Crystals that contain sodium and their calculated minimum direct gap, effective electron mass and mean nearest-neighbour distance

Each row is one of 11 crystals that contain sodium, and the columns give the minimum direct gap, effective electron mass and mean nearest-neighbour distance. The numbers are calculated, using AM05 as implemented in SIESTA.

```
crystal               minimum direct gap (eV)  electron mass (mₑ)  mean nearest-neighbour distance (Å)
Na2Te (antifluorite)                    2.144                0.22                                 3.16
Na3Ag2Cl5 (C2/m)                        2.854                0.37                                 2.77
NaAlCd2Te4 (I-42m)                      1.273                0.13                                 2.72
Na2Se (Pn-3m)                           1.609                0.31                                 2.72
NaAl2AgTe4 (I-4)                        1.575                0.16                                 2.71
NaCu2Br3 (Cmcm)                         1.861                0.39                                 2.62
NaS (P-62m)                             1.637                0.37                                 2.54
NaAuO2 (Cmcm)                           1.393                0.79                                 2.12
RbNaSeO4 (P-3m1)                        3.131                0.57                                 1.97
KNaSeO4 (P-3m1)                         3.109                0.58                                 1.93
NaNF6 (Fm-3m)                           1.563                1.36                                 1.65
```

Roughly speaking, the crystals with the larger mean nearest-neighbour distance are the ones with the smaller effective electron mass, though there are exceptions. Not every pair fits. For Na3Ag2Cl5 the mean nearest-neighbour distance is 2.77 Å and for NaAl2AgTe4 it is 2.71 Å, so Na3Ag2Cl5 is ahead there. Its effective electron mass, however, is larger: 0.37 mₑ for Na3Ag2Cl5, 0.16 mₑ for NaAl2AgTe4.